This table lists the surface energy, band gap, ionisation energy and electron affinity of 8 films that contain silver. We calculate all values with LDA in Quantum ESPRESSO.

```
crystal        crystal structure   film  surface energy (J/m²)  band gap (eV)  ionisation energy (eV)  electron affinity (eV)
AgTcO4(001)               I4_1/a  5.5 Å                   0.38           1.05                    7.03                   5.982
GaAgO2(11-20)               P3m1  4.6 Å                   0.47           1.08                    6.35                   5.264
BeGaAgS3(100)                P-1  9.7 Å                   0.99           0.59                    5.97                   5.375
Ag2O(111)                  Pn-3m  5.4 Å                   0.76           0.76                    5.65                   4.891
Ag2Se(100)                  Cmcm  9.0 Å                   0.32           0.69                    5.61                   4.919
LiAgS(100)                  Cmcm  9.0 Å                   0.46           2.04                    5.42                   3.382
YAgSe2(11-20)               P3m1  8.3 Å                   0.63           1.64                    5.37                   3.729
SrAgAs(11-20)           P6_3/mmc  8.9 Å                   1.02           0.20                    3.90                   3.696
```

In most cases, a crystal whose ionisation energy is higher also has a larger electron affinity. Compare GaAgO2(11-20) with BeGaAgS3(100): GaAgO2(11-20) has a higher ionisation energy (6.35 eV against 5.97 eV), and still its electron affinity is smaller (5.264 eV against 5.375 eV). The 3 crystals that contain oxygen have a mean electron affinity of 5.379 eV. The others average 4.220 eV.